**Values of density and volume per atom for crystals of two elements**

Calculations with PBEsol+D3(BJ)+ATM in GPAW yield the density and volume per atom of the 8 crystals of two elements in the table. No calculation is needed for the mean atomic mass, which follows from the formula.

| crystal | density (g/cm³) | mean atomic mass (u) | volume per atom (Å³) |
|---|---|---|---|
| NaCl (rock salt) | 2.3 | 29 | 20.9 |
| InAg3 (Cu3Au type) | 10.7 | 110 | 17.1 |
| TiNb (Cmmm) | 7.2 | 70 | 16.3 |
| NbRh (P4/mmm) | 10.8 | 98 | 15.0 |
| NiSi2 (fluorite) | 5.0 | 38 | 12.8 |
| Fe3Ge (Cu3Au type) | 8.7 | 60 | 11.4 |
| HfN (rock salt) | 14.2 | 96 | 11.2 |
| WB2 (P6/mmm) | 13.4 | 68 | 8.5 |

The volume per atom and the density tend to move in opposite directions across the table. A counterexample is InAg3, whose volume per atom of 17.1 Å³ is larger than the 12.8 Å³ of NiSi2, while its density, 10.7 g/cm³, is higher than the 5.0 g/cm³ found for NiSi2.

InAg3 is denser than NiSi2 despite its larger volume per atom, because its atoms are heavier on average: 110 u against 38 u. As density is mean atomic mass over volume per atom, this accounts for the difference. The volume per atom of NaCl, 20.9 Å³, is the largest in the table, and that of WB2, 8.5 Å³, is the smallest.